## Net spin moment per atom and formation energy computed for a set of crystals that contain selenium

We calculated net spin moment per atom and formation energy for 7 crystals that contain selenium. All values come from PBEsol calculations carried out in VASP.

```json
[
  {"crystal": "MnIn2AgSe2S2", "structure": "Fmm2", "net moment per atom (μB)": 0.53, "formation energy (eV/atom)": -0.3579},
  {"crystal": "VBiSe4", "structure": "Cmmm", "net moment per atom (μB)": 0.11, "formation energy (eV/atom)": -0.2096},
  {"crystal": "Mn5SeS4", "structure": "Cm", "net moment per atom (μB)": 2.36, "formation energy (eV/atom)": -0.3209},
  {"crystal": "FeMo6Se8", "structure": "R-3", "net moment per atom (μB)": 0.24, "formation energy (eV/atom)": -0.4276},
  {"crystal": "Mn2TeSe", "structure": "C222", "net moment per atom (μB)": 0.00, "formation energy (eV/atom)": -0.1386},
  {"crystal": "Mn2CrSe3", "structure": "Immm", "net moment per atom (μB)": 2.11, "formation energy (eV/atom)": -0.2485},
  {"crystal": "GaMo4Se8", "structure": "F-43m", "net moment per atom (μB)": 0.06, "formation energy (eV/atom)": -0.6183}
]
```

The net spin moment per atom ranges from 0.00 μB for Mn2TeSe to 2.36 μB for Mn5SeS4. Within this set, there is no evident tendency linking net spin moment per atom with formation energy. Among the 4 crystals that contain manganese, the net spin moment per atom averages 1.25 μB. For the remaining crystals, the average is 0.14 μB.